**A table of crystals with the Heusler structure with their minimum optical phonon frequency, maximum zone-centre phonon frequency without LO shift and lattice parameter a**

We start from a table of 7 crystals with the Heusler structure. The columns give the minimum optical phonon frequency, maximum zone-centre phonon frequency without LO shift and lattice parameter a, which were obtained from PBEsol calculations run in VASP.

```
crystal  min. optical phonon at Γ (cm⁻¹)  max. phonon at Γ, no LO shift (cm⁻¹)  a (Å)
Ca2HgSb                               71                                165.19  7.553
Li2CdPb                               74                                290.38  6.735
NaLi2As                              154                                328.38  6.382
ScInNi2                              127                                247.25  6.186
Li2CdPd                               96                                409.40  6.157
V2RuMo                               201                                250.38  6.002
HfVMn2                               226                                250.10  5.957
```

In most rows, the lattice parameter a is smaller when the minimum optical phonon frequency is higher. This is a tendency rather than a strict rule. Compare NaLi2As and Li2CdPd. NaLi2As has the higher minimum optical phonon frequency, 154 cm⁻¹ against 96 cm⁻¹. But its lattice parameter a, 6.382 Å, is larger than the 6.157 Å of Li2CdPd. Of all the crystals listed, Ca2HgSb has the largest lattice parameter a, 7.553 Å, while HfVMn2 has the smallest, 5.957 Å.